This table collects calculated density and formation energy for 7 crystals of space group P6_3/mmc, obtained with RPBE in SIESTA. Compared with measurement, RPBE usually gives slightly larger volumes and therefore slightly lower densities.

| crystal | density (g/cm³) | formation energy (eV/atom) |
|---|---|---|
| Sn2SN2 | 6.1 | 0.2815 |
| TaMoN2 | 11.8 | -0.7911 |
| BaAgBi | 7.0 | -0.7186 |
| NbP | 5.2 | -0.5805 |
| Mg3Cd | 3.4 | -0.0828 |
| HfP | 9.5 | -1.2907 |
| NiSi | 4.5 | 0.0750 |

The formation energy ranges from -1.2907 eV/atom for HfP to 0.2815 eV/atom for Sn2SN2. Crystals with a higher density mostly have a lower formation energy, though not without exception. Sn2SN2 has a higher density than Mg3Cd (6.1 g/cm³ against 3.4 g/cm³), yet its formation energy is higher: 0.2815 eV/atom against -0.0828 eV/atom.